Calculated effective electron mass, minimum direct gap and density across crystals of three elements

Using VASP 6.6.1 with PBEsol, we calculated the effective electron mass, minimum direct gap and density of 10 crystals of three elements, and the results are collected in the table.

```
crystal          electron mass (mₑ)  minimum direct gap (eV)  density (g/cm³)
Hf3Sn3N8 (Imm2)               0.236                    1.119             9.05
Ge5PbC6 (P3m1)                0.402                    1.072             6.93
In2B3N5 (Imm2)                0.382                    1.345             6.19
KLuTe2 (R-3m)                 0.422                    2.127             5.86
Zn3TeS2 (I-4m2)               0.131                    1.125             4.90
Ba2AsCl (R-3m)                0.433                    0.981             4.56
RbLaS2 (R-3m)                 0.638                    2.708             4.03
Mg3CdO4 (P-4m2)               0.305                    1.701             4.01
Mg6ZnS7 (R-3m)                0.402                    2.218             3.02
SiGeO4 (P-3m1)                0.483                    3.881             2.41
```

Among all entries, Hf3Sn3N8 shows the highest density (9.05 g/cm³) and SiGeO4 the lowest (2.41 g/cm³). Sorting by minimum direct gap shows a tendency: the larger the minimum direct gap, the lower the density, with some departures.

Consider In2B3N5 and Ba2AsCl. Although the minimum direct gap of In2B3N5 is larger (1.345 eV against 0.981 eV), its density is higher: 6.19 g/cm³ against 4.56 g/cm³. Hf3Sn3N8 and Zn3TeS2 have nearly the same minimum direct gap (1.119 eV and 1.125 eV) but clearly different density: 9.05 g/cm³ against 4.90 g/cm³.